### Overview of formation energy and mean nearest-neighbour distance in crystals that contain nitrogen

For 9 crystals that contain nitrogen, the formation energy and mean nearest-neighbour distance were calculated with MS0 in VASP. The results are given below. No calculation is needed for the mean atomic mass, which is fixed by the formula.

| crystal | structure | formation energy (eV/atom) | mean atomic mass (u) | mean nearest-neighbour distance (Å) |
|---|---|---|---|---|
| Si2N2O | Cmc2_1 | -1.73 | 20.04 | 1.663 |
| CN | Pnnm | 0.34 | 13.01 | 1.432 |
| Nb4CN3 | Cmmm | -0.88 | 53.21 | 2.175 |
| Zr4CN3 | Cmmm | -1.63 | 52.37 | 2.297 |
| Hf4CN3 | Cmmm | -1.62 | 96.00 | 2.254 |
| SiN | Pnnm | -0.91 | 21.05 | 1.738 |
| TaNbN2 | P-6 | -1.17 | 75.47 | 2.083 |
| Ti4CN3 | Cmmm | -1.62 | 30.69 | 2.123 |
| LaZrN2 | R-3m | -1.65 | 64.54 | 2.373 |

There is a positive tendency: where the mean nearest-neighbour distance is larger, the mean atomic mass is usually higher. One exception is Zr4CN3 compared with TaNbN2. Its mean nearest-neighbour distance of 2.297 Å exceeds the 2.083 Å of TaNbN2, while its mean atomic mass of 52.37 u is lower than the 75.47 u of TaNbN2. The mean nearest-neighbour distance ranges from 1.432 Å for CN to 2.373 Å for LaZrN2. Replacing one element down its group gives no steady trend in the mean nearest-neighbour distance: Ti4CN3 2.123 Å, Zr4CN3 2.297 Å, Hf4CN3 2.254 Å.